**The lattice parameter a and formation energy of crystals of space group P-3m1 that contain nitrogen**

Calculations with LDA in VASP 6.6.1 supplied the lattice parameter a and formation energy for the 13 crystals of space group P-3m1 that contain nitrogen listed here. The mean atomic mass is included for reference. It depends only on the formula and not on any calculation.

| crystal | a (Å) | mean atomic mass (u) | formation energy (eV/atom) |
|---|---|---|---|
| ZrHfN2 | 3.124 | 74.4 | -2.162 |
| Hf2Ti4CN | 2.988 | 71.8 | -0.817 |
| Ru3WN4 | 2.865 | 67.9 | 0.039 |
| HfNb2N3 | 3.114 | 67.7 | -1.613 |
| TaMo3N4 | 2.835 | 65.6 | -0.965 |
| ZrHfVN3 | 3.106 | 60.4 | -1.884 |
| Zr2MoN3 | 3.168 | 53.4 | -1.626 |
| Nb2CrCN2 | 3.077 | 46.3 | -0.823 |
| Zr2TiN3 | 3.131 | 45.4 | -2.147 |
| YSc2N3 | 3.230 | 36.8 | -2.199 |
| Ti2NbVCr2N6 | 2.952 | 35.6 | -1.367 |
| YSc5N6 | 3.183 | 33.1 | -2.254 |
| TiVCrN3 | 2.906 | 32.1 | -1.396 |

The lattice parameter a ranges from 2.835 Å for TaMo3N4 to 3.230 Å for YSc2N3. A larger lattice parameter a usually goes along with a lower formation energy, although the pattern is not strict.

One departure from the rule concerns Nb2CrCN2 and TiVCrN3. Although Nb2CrCN2 has the larger lattice parameter a (3.077 Å, compared with 2.906 Å), its formation energy of -0.823 eV/atom is higher than the -1.396 eV/atom of TiVCrN3. Those 4 crystals that contain zirconium average 3.132 Å in lattice parameter a, while the remaining ones average 3.017 Å.